The table below lists the formation energy, mean nearest-neighbour distance, maximum zone-centre phonon frequency without LO shift and minimum optical phonon frequency of 10 crystals that contain zinc, calculated with PET-OMAD-S in UPET.

| crystal | formation energy (eV/atom) | mean nearest-neighbour distance (Å) | max. phonon at Γ, no LO shift (cm⁻¹) | min. optical phonon at Γ (cm⁻¹) |
|---|---|---|---|---|
| TiZnPd2 (Heusler) | −0.60 | 2.657 | 212.2 | 110.8 |
| ZnAgSb (half-Heusler) | 0.09 | 2.747 | 144.7 | 89.2 |
| LiZnPt6 (P4/mmm) | −0.36 | 2.709 | 371.9 | 75.2 |
| Zn3In2Si3N8 (Pm) | −0.50 | 1.845 | 901.6 | 72.5 |
| Nb3Zn4W3 (Amm2) | 0.18 | 2.467 | 338.2 | 58.3 |
| CdZnS2 (P3m1) | −0.70 | 2.373 | 321.8 | 53.9 |
| MgZn2CdS4 (Pm) | −0.90 | 2.361 | 369.7 | 48.0 |
| Zn3Al2Pt3 (R3m) | −0.46 | 2.490 | 364.0 | 33.7 |
| MgZnCd2Te4 (Pm) | −0.48 | 2.718 | 255.7 | 29.1 |
| ZnBe5 (P6/mmm) | 0.10 | 2.185 | 846.8 | −76.6 |

In most cases, the crystals with the higher maximum zone-centre phonon frequency without LO shift showed the smaller mean nearest-neighbour distance. An exception to this was found in LiZnPt6 compared with CdZnS2: 371.9 cm⁻¹ against 321.8 cm⁻¹ for the maximum zone-centre phonon frequency without LO shift, which is higher for LiZnPt6, but 2.709 Å against 2.373 Å for the mean nearest-neighbour distance, which is larger for LiZnPt6. Of the crystals in the table, ZnAgSb had the largest mean nearest-neighbour distance (2.747 Å) and Zn3In2Si3N8 the smallest mean nearest-neighbour distance (1.845 Å).

In the phonon table, negative frequencies stood for imaginary ones, which meant that the structure was not stable in this form.